## Change in volume per atom and distance to the site's neighbours across point defects in crystals that contain silicon

The table below lists the change in volume per atom and distance to the site's neighbours of 9 point defects in crystals that contain silicon, all calculated with optB88-vdW in SIESTA 5.4.2.

```
crystal	crystal structure	defect	change in volume (%)	mean distance to neighbours (Å)
CoNi3Si8	Cmmm	Ag-doped, cell of 24 atoms	4.979	2.56
SiO2	C2/c	Ge-doped, cell of 24 atoms	1.885	1.76
CdSiP2	I-42d	Fe-doped, cell of 40 atoms	-1.390	2.37
TaSiC2	P3m1	25% B	-3.868	1.80
SiGe3O8	Cmmm	Sb-doped, cell of 24 atoms	6.228	2.07
SiGe2Sn	R3m	25% B	-5.246	2.25
Si6GeC5	P31m	16.7% Bi	12.229	2.47
SiGe	R3m	25% C	-13.224	2.21
Zr3SiO8	Cmmm	Sb-doped, cell of 24 atoms	1.187	2.19
```

Of the crystals listed, Ag-doped CoNi3Si8 has the largest distance to the site's neighbours, at 2.56 Å, whilst Ge-doped SiO2 has the smallest, at 1.76 Å. Sorting by distance to the site's neighbours does not bring the change in volume per atom into any recognisable order here. Splitting the table, the 3 crystals that contain oxygen average 2.01 Å in distance to the site's neighbours, and the rest average 2.28 Å. Nearly matching distance to the site's neighbours values, 2.21 Å for SiGe with 25% C and 2.19 Å for Sb-doped Zr3SiO8, sit alongside a clear difference in change in volume per atom, -13.224 % against 1.187 %.